# Density, lattice parameter a and degree of spin polarisation near the Fermi level of crystals of space group P-31m

The table holds calculated density, lattice parameter a and degree of spin polarisation near the Fermi level. It covers 6 crystals of space group P-31m. The calculations used vdW-DF-cx in SIESTA 5.4.2.

```
crystal,density (g/cm³),a (Å),degree of spin polarisation (%)
VMoI6,5.540,7.0146,69.9
VMoBr6,4.733,6.5095,76.3
ScVBr6,4.136,6.5084,100.0
VMoCl6,3.156,6.1606,79.7
ScVCl6,2.585,6.1496,100.0
ScVF6,2.978,4.9614,100.0
```

- In most cases a higher degree of spin polarisation near the Fermi level goes with a smaller lattice parameter a. This is a tendency, not a law.
- Not every pair fits. For ScVBr6 the degree of spin polarisation near the Fermi level is 100.0 % and the lattice parameter a is 6.5084 Å. For VMoCl6 they are 79.7 % and 6.1606 Å. The lattice parameter a of ScVBr6 is larger, although its degree of spin polarisation near the Fermi level is higher.
- Split the table. The 3 crystals that contain molybdenum average 75.3 % in degree of spin polarisation near the Fermi level. The others average 100.0 %.